### A computational survey of maximum atomic spin moment and gap between filled and empty levels in point defects in crystals that contain silicon

For 6 point defects in crystals that contain silicon, the maximum atomic spin moment and gap between filled and empty levels were determined by calculation. The method was PBE+D3 and the code was VASP. The geometries used here were obtained from earlier relaxations with PBEsol.

```
crystal	crystal structure	defect	max. spin moment of an atom (μB)	gap between filled and empty levels (eV)
Si3N4	I-43d	C-doped, cell of 28 atoms	0.345	0.88
Si2GeN4	P2_1/m	C-doped, cell of 28 atoms	0.363	0.67
Si5GeN8	Pm	C-doped, cell of 28 atoms	0.368	0.62
SiO2	P3_221	Al-doped, cell of 54 atoms	0.151	0.05
SiGeO4	C2	Ga-doped, cell of 36 atoms	0.164	0.02
Si3Ge3N8	R3	N vacancy (next to 3 Ge), cell of 27 atoms	0.116	0.00
```

The largest gap between filled and empty levels in the table belongs to C-doped Si3N4 (0.88 eV), and the smallest to the N vacancy in Si3Ge3N8 (0.00 eV). In broad terms, the maximum atomic spin moment tends to be larger where the gap between filled and empty levels is larger. One exception is C-doped Si3N4 relative to C-doped Si5GeN8. The gap between filled and empty levels is 0.88 eV for C-doped Si3N4 and 0.62 eV for C-doped Si5GeN8, but the maximum atomic spin moment of C-doped Si3N4, 0.345 μB, is smaller than the 0.368 μB of C-doped Si5GeN8.